Crystals of three elements compared by band gaps

Values: band gaps of 8 crystals of three elements, obtained from BLYP+D3(BJ) calculations run in SIESTA 5.4.2. Before these calculations, the structures were relaxed using PBEsol. The column of mean atomic mass is taken from the formula alone.

```
crystal	structure	mean atomic mass (u)	band gap (eV)
KZnF3	cubic perovskite	32.29	4.244
Al5As2P3	Imm2	37.77	1.679
KCdF3	cubic perovskite	41.70	3.177
Ga2CdS4	I-4	54.30	2.417
Ga2HgS4	I-4	66.90	1.937
Ga3SbAs2	Imm2	80.13	0.000
Bi3Se4Br	C2/m	127.84	1.045
RbTlTe	Pnma	139.15	1.249
```

KZnF3 has the largest band gap in the table, 4.244 eV, and Ga3SbAs2 the smallest, 0.000 eV. Crystals with a larger band gap mostly have a lower mean atomic mass. Ga2CdS4 goes against this: its band gap is larger than that of Al5As2P3 (2.417 eV against 1.679 eV), yet its mean atomic mass is higher (54.30 u against 37.77 u).